For 12 crystals that contain oxygen, the band gaps were calculated with AM05 using VASP 6.6.1 and are given below. The structures used here were obtained from an earlier relaxation with PBE. The mean atomic mass is not a calculated result but follows from the chemical formula.

| crystal | structure | mean atomic mass (u) | band gap (eV) |
|---|---|---|---|
| TiSnO4 | I-4m2 | 38.4 | 2.27 |
| Ba2ZrHfO6 | P4/mmm | 64.0 | 3.24 |
| Ta2O5 | Cmmm | 63.1 | 2.08 |
| TiSi2O6 | C222 | 22.2 | 4.04 |
| Cr2AuRuO4 | C2/m | 58.3 | 0.00 |
| MoO3 | P4/nmm | 36.0 | 0.00 |
| CsW2O6 | Fd-3m | 66.3 | 0.00 |
| Ta2O5 | Pbam | 63.1 | 2.89 |
| Hf3TiO8 | I-42m | 59.3 | 3.36 |
| TiO2 | rutile | 26.6 | 1.76 |
| LaAl2GaO6 | R3 | 35.9 | 3.73 |
| ScPb2SbO6 | Imm2 | 67.7 | 2.80 |

No consistent trend connects the band gap with the mean atomic mass here.